# Films with (001) faces: computed band gap, ionisation energy and electron affinity

Below are the band gap, ionisation energy and electron affinity of 6 films with (001) faces. These were computed, not measured. We used WC as run in PySCF 2.15.1. Before these calculations, the structures were relaxed with PBEsol.

```
crystal           crystal structure                     film  band gap (eV)  ionisation energy (eV)  electron affinity (eV)
CsKH2(001)                        –  11 Å, Cs at the surface           1.46                     1.9                     0.4
KH(001)                           –   11 Å, K at the surface           3.31                     4.0                     0.7
BaSe(001)                 rock salt                    9.9 Å           1.91                     4.3                     2.4
PbTe(001)                 rock salt                   16.1 Å           0.68                     4.5                     3.9
SnTe(001)                 rock salt                   15.7 Å           0.24                     4.2                     3.9
Rh4SbAs3Te4(001)                  –  12 Å, Sb at the surface           0.21                     4.9                     4.7
```

Band gap and electron affinity tended to move in opposite directions. A larger band gap usually came with a smaller electron affinity. KH(001) went against this. Its band gap was larger than that of CsKH2(001) (3.31 eV against 1.46 eV). Yet its electron affinity was larger: 0.7 eV against 0.4 eV. The mean band gap was 0.38 eV for the 3 crystals that contain tellurium. It was 2.23 eV for all other crystals.